# Table of Young's modulus, elastic constant C44 and formation energy for crystals that contain aluminium

This table collects calculated Young's modulus, elastic constant C44 and formation energy for 18 crystals that contain aluminium, obtained with MACE-MPA-0+D3(BJ) in MACE 0.3.16.

```
crystal     structure  Young's modulus (GPa)  C44 (GPa)  formation energy (eV/atom)
ScAl5N6           R32                 274.87     196.54                       −1.49
Sc3AlGaN5        I4mm                 338.25     144.83                       −1.47
ScAlGa2N4       P-42m                 202.38     118.84                       −1.06
ZnAl4CdO8       F-43m                 203.65     113.67                       −2.73
YAlO3             R32                 205.76      73.97                       −3.33
Al3GaIn2N6       P31m                 225.75      72.44                       −0.83
Al4GaInN6        P3m1                 223.89      67.81                       −1.10
AlGa4P5         I-4m2                 105.38      53.22                       −0.45
Al6GaP7           R3m                 112.79      37.36                       −0.56
AlGa4Sb5        I-4m2                  67.03      37.36                       −0.11
Al2AsP            R3m                 101.06      34.00                       −0.50
Al2CdTe4       spinel                  44.78      27.66                       −0.35
ScAlAg2O4       P-6m2                 147.83      26.13                       −2.24
YAlN2           P-4m2                  72.59      21.81                       −1.32
AlGaB2N4        P-6m2                 122.80      18.04                       −0.21
ScAlSe3          P3m1                  58.10      15.49                       −1.27
AlInTe2         P-6m2                  32.48       9.12                       −0.27
Al2SeS           P3m1                  33.00       3.06                       −0.77
```

The elastic constant C44 ranges from 3.06 GPa for Al2SeS to 196.54 GPa for ScAl5N6. Most crystals with a higher Young's modulus also show a higher elastic constant C44. An exception appears when AlGaB2N4 is compared with AlGa4Sb5. With a Young's modulus of 122.80 GPa against 67.03 GPa, AlGaB2N4 has the higher Young's modulus, while its elastic constant C44 (18.04 GPa) is lower than that of AlGa4Sb5 (37.36 GPa). For the 5 crystals that contain scandium, the mean elastic constant C44 is 100.37 GPa, against 43.81 GPa for the rest.